These are my SevenNet-0 results from SevenNet for 18 crystals that contain lanthanum, listing the Young's modulus, minimum optical phonon frequency and bulk modulus of each.

<table>
<tr><th>crystal</th><th>structure</th><th>Young's modulus (GPa)</th><th>min. optical phonon at Γ (cm⁻¹)</th><th>bulk modulus (GPa)</th></tr>
<tr><td>La2VCuS6</td><td>Fm-3m</td><td>55.9</td><td>-132.1</td><td>85.57</td></tr>
<tr><td>LaYGa2O6</td><td>P4/mmm</td><td>205.1</td><td>-165.6</td><td>179.78</td></tr>
<tr><td>LaSc2BiO6</td><td>P-3m1</td><td>138.8</td><td>47.6</td><td>142.67</td></tr>
<tr><td>CaLaTiAlO6</td><td>F-43m</td><td>253.6</td><td>-169.0</td><td>182.98</td></tr>
<tr><td>Ba2LaAsO6</td><td>Fm-3m</td><td>150.5</td><td>82.2</td><td>129.66</td></tr>
<tr><td>LaYTi2Se6</td><td>Fm-3m</td><td>52.2</td><td>-107.0</td><td>47.81</td></tr>
<tr><td>La2Sc4GaInN8</td><td>Cmmm</td><td>188.4</td><td>-102.8</td><td>183.54</td></tr>
<tr><td>LaLu2BiO6</td><td>P-3m1</td><td>141.2</td><td>-25.8</td><td>136.39</td></tr>
<tr><td>La4InSi4Sn</td><td>P4/m</td><td>58.4</td><td>49.0</td><td>60.02</td></tr>
<tr><td>LaSmCl6</td><td>P-6</td><td>43.0</td><td>74.5</td><td>32.52</td></tr>
<tr><td>LaLuAl2O6</td><td>P4/mmm</td><td>275.8</td><td>-111.9</td><td>198.09</td></tr>
<tr><td>LaLuPCl</td><td>R3m</td><td>60.2</td><td>92.9</td><td>58.69</td></tr>
<tr><td>LaMnAs</td><td>P4/nmm</td><td>51.5</td><td>48.8</td><td>49.90</td></tr>
<tr><td>LaYTi2S6</td><td>Fm-3m</td><td>77.7</td><td>-163.2</td><td>106.54</td></tr>
<tr><td>La2LuY3O9</td><td>Cm</td><td>124.1</td><td>59.6</td><td>124.02</td></tr>
<tr><td>La3Au4</td><td>R-3</td><td>41.9</td><td>34.8</td><td>66.92</td></tr>
<tr><td>LaAl2BiO6</td><td>P4/mmm</td><td>274.3</td><td>-137.8</td><td>197.57</td></tr>
<tr><td>La3LuO6</td><td>R-3</td><td>110.8</td><td>65.8</td><td>117.54</td></tr>
</table>

LaLuAl2O6 has the highest bulk modulus in the table at 198.09 GPa, and LaSmCl6 has the lowest bulk modulus at 32.52 GPa. As a rough trend, the entries with a higher Young's modulus also have a higher bulk modulus. One case that doesn't fit is LaYTi2Se6 compared with La3Au4. The Young's modulus of LaYTi2Se6 is 52.2 GPa and that of La3Au4 is 41.9 GPa, but the bulk modulus of LaYTi2Se6 (47.81 GPa) is lower than the 66.92 GPa of La3Au4. Averaged over the 3 crystals that contain aluminium, the bulk modulus is 192.88 GPa. For the rest it is 101.44 GPa.

I should point out the negative entries in the table. They are imaginary phonon frequencies, and they show that the structure is not stable in this form.